Linear thermal expansion coefficient at 300 K and density for a set of crystals of space group Pm-3m

Below are 12 crystals of space group Pm-3m with their linear thermal expansion coefficient at 300 K and density. Each value was calculated in UPET with PET-OMAD-S.

```
crystal   linear thermal expansion at 300 K (×10⁻⁶/K)  density (g/cm³)
RbK3F4                                             34              2.9
Ca3GeN                                             13              3.2
Ca4TeS3                                            16              3.2
CsRb3Br4                                           41              3.5
Rb3KF4                                             32              3.6
Ca3CdF8                                            19              4.0
Ba4SeS3                                            14              4.6
Y4PS3                                              12              4.8
Ca3TlN                                             12              4.9
Ca3PbSe4                                           16              5.1
Lu3TiH8                                             8              8.7
LaRh3B                                              8             10.0
```

Crystals with a higher density mostly have a smaller linear thermal expansion coefficient at 300 K. There are exceptions. Compare Ca3CdF8 and Ca3GeN. Ca3CdF8 has the higher density, 4.0 g/cm³ against 3.2 g/cm³. But its linear thermal expansion coefficient at 300 K is larger, 19 ×10⁻⁶/K against 13 ×10⁻⁶/K. Rb3KF4 and Ca4TeS3 also break the trend. Density: 3.6 g/cm³ for Rb3KF4, 3.2 g/cm³ for Ca4TeS3. Linear thermal expansion coefficient at 300 K: 32 ×10⁻⁶/K for Rb3KF4, 16 ×10⁻⁶/K for Ca4TeS3. So Rb3KF4 has the higher density but the larger linear thermal expansion coefficient at 300 K.